**Maximum zone-centre phonon frequency without LO shift and minimum optical phonon frequency computed for crystals that contain lanthanum**

UPET was used to calculate the maximum zone-centre phonon frequency without LO shift and minimum optical phonon frequency of 11 crystals that contain lanthanum with PET-OMat-S, and the results were entered in the table.

```
crystal      structure  max. phonon at Γ, no LO shift (cm⁻¹)  min. optical phonon at Γ (cm⁻¹)
La2ZnAu         P4/mmm                                 108.3                            57.61
La2AgAuSb4       P-4m2                                 146.2                            41.20
LaGaAu        P6_3/mmc                                 162.9                            14.12
KLaCl4            R-3m                                 232.7                            57.30
LaFe5           P6/mmm                                 265.6                            87.52
LaNi2SiBi         I4mm                                 332.8                           -35.42
La4Mn3FeSi4       Pmm2                                 358.9                            72.71
LaAl2SbO6           R3                                 744.2                           -55.12
Ba2LaTaO6        Fm-3m                                 788.7                          -126.53
LaTaPb2O6         Pmm2                                 816.4                          -116.90
LaB2            I4/mmm                                1116.7                            90.94
```

Sorting the crystals by minimum optical phonon frequency left their values of maximum zone-centre phonon frequency without LO shift without any clear pattern. Taken separately, the 3 crystals that contain oxygen averaged -99.52 cm⁻¹ in minimum optical phonon frequency, while the others averaged 48.25 cm⁻¹. In the table of phonon frequencies, negative values stood for imaginary frequencies, which showed that the structure was not stable in this form. Calculations of this kind did not show whether all of these crystals can be made, and some of them exist only on paper.